## A table of mean nearest-neighbour distance and band gap for crystals of space group P-4m2 that contain sulfur

Each row of the table below is one of 7 crystals of space group P-4m2 that contain sulfur. The columns give the mean nearest-neighbour distance and band gap, which we calculated with LDA in GPAW 26.7.0.

```
crystal  mean nearest-neighbour distance (Å)  band gap (eV)
Hg2SeS                                  2.56            0.0
Zn2TeS                                  2.39            0.9
Cd2SeS                                  2.52            0.6
Be2SeS                                  2.12            2.2
MgZnS2                                  2.33            2.6
CdPbS2                                  2.58            0.9
Zn2SeS                                  2.33            1.6
```

Next we compared the mean nearest-neighbour distance with the band gap. Crystals with a larger mean nearest-neighbour distance mostly had a smaller band gap, though not in every case. The trend did not hold for every pair. CdPbS2 had the larger mean nearest-neighbour distance (2.58 Å against 2.52 Å), yet its band gap (0.9 eV) was larger than that of Cd2SeS (0.6 eV). The largest mean nearest-neighbour distance in the table belonged to CdPbS2, with 2.58 Å, and the smallest to Be2SeS, with 2.12 Å.